# Calculated band gap and ionisation energy for films with (100) faces

This table lists the band gap and ionisation energy of 12 films with (100) faces, as calculated with r2SCAN in VASP 6.6.1. PBEsol was used beforehand to relax the crystal structures.

<table>
<tr><th>crystal</th><th>crystal structure</th><th>film</th><th>band gap (eV)</th><th>ionisation energy (eV)</th></tr>
<tr><td>BaIF(100)</td><td>P4/nmm</td><td>11.5 Å</td><td>4.34</td><td>5.36</td></tr>
<tr><td>NbAlO4(100)</td><td>C2/m</td><td>11.6 Å</td><td>3.80</td><td>8.05</td></tr>
<tr><td>ZrO2(100)</td><td>P4_2/nmc</td><td>9.0 Å</td><td>3.49</td><td>5.32</td></tr>
<tr><td>Y3P3S2O10(100)</td><td>–</td><td>10 Å, S at the surface</td><td>3.28</td><td>5.73</td></tr>
<tr><td>SiO2(100)</td><td>Pna2_1</td><td>12.7 Å</td><td>2.94</td><td>7.19</td></tr>
<tr><td>Ga2PN(100)</td><td>Pmn2_1</td><td>7.0 Å</td><td>2.31</td><td>5.84</td></tr>
<tr><td>MgCd2Se3(100)</td><td>I-4m2</td><td>10.7 Å</td><td>2.11</td><td>6.11</td></tr>
<tr><td>Cd5SeS4(100)</td><td>Imm2</td><td>8.3 Å</td><td>2.06</td><td>6.19</td></tr>
<tr><td>SnO2(100)</td><td>–</td><td>12 Å, O at the surface</td><td>2.00</td><td>8.48</td></tr>
<tr><td>Al3As2P(100)</td><td>I-4m2</td><td>7.9 Å</td><td>1.46</td><td>5.74</td></tr>
<tr><td>AlGa4As5(100)</td><td>I-4</td><td>13.5 Å</td><td>1.02</td><td>4.70</td></tr>
<tr><td>Al5As4P(100)</td><td>I-4</td><td>17.8 Å</td><td>0.51</td><td>4.94</td></tr>
</table>

Of all entries, SnO2(100) has the highest ionisation energy, at 8.48 eV, and AlGa4As5(100) the lowest, at 4.70 eV. Ionisation energy shows no clear dependence on band gap here. The 5 crystals that contain oxygen have a mean ionisation energy of 6.95 eV, the others one of 5.55 eV.